Results for crystals that contain iron: elastic constant C44, minimum optical phonon frequency and longitudinal speed of sound

Below are elastic constant C44, minimum optical phonon frequency and longitudinal speed of sound for 9 crystals that contain iron, as obtained from calculations with PET-OMat-S in UPET 0.3.1.

<table>
<tr><th>crystal</th><th>structure</th><th>C44 (GPa)</th><th>min. optical phonon at Γ (cm⁻¹)</th><th>longitudinal speed of sound (km/s)</th></tr>
<tr><td>FeSi</td><td>P2_13</td><td>150.52</td><td>208.4</td><td>7.96</td></tr>
<tr><td>CaYFe2O5</td><td>P4/mmm</td><td>34.31</td><td>-134.5</td><td>6.26</td></tr>
<tr><td>FeNi</td><td>P4/mmm</td><td>121.64</td><td>203.3</td><td>5.79</td></tr>
<tr><td>FeCo3</td><td>Cu3Au type</td><td>118.64</td><td>189.4</td><td>5.71</td></tr>
<tr><td>Fe3Ge</td><td>Cu3Au type</td><td>97.89</td><td>173.9</td><td>5.30</td></tr>
<tr><td>FeNiPt</td><td>P3m1</td><td>68.51</td><td>84.8</td><td>4.83</td></tr>
<tr><td>MnFe3Ni2Pd2</td><td>P4mm</td><td>98.91</td><td>71.6</td><td>4.81</td></tr>
<tr><td>Fe3PdPt3</td><td>R3</td><td>48.33</td><td>86.2</td><td>4.26</td></tr>
<tr><td>Ta4FeS8</td><td>F-43m</td><td>31.88</td><td>68.6</td><td>4.07</td></tr>
</table>

The highest minimum optical phonon frequency in the table belongs to FeSi (208.4 cm⁻¹), the lowest to CaYFe2O5 (-134.5 cm⁻¹). The data show a tendency for minimum optical phonon frequency to increase with elastic constant C44: entries with a higher elastic constant C44 mostly have a higher minimum optical phonon frequency. Compared with Fe3PdPt3, MnFe3Ni2Pd2 has a higher elastic constant C44 (98.91 GPa against 48.33 GPa) but a lower minimum optical phonon frequency (71.6 cm⁻¹ against 86.2 cm⁻¹), contrary to the tendency.

In the phonon table, negative frequencies stand for imaginary ones. An imaginary frequency means that the structure is not stable in this form.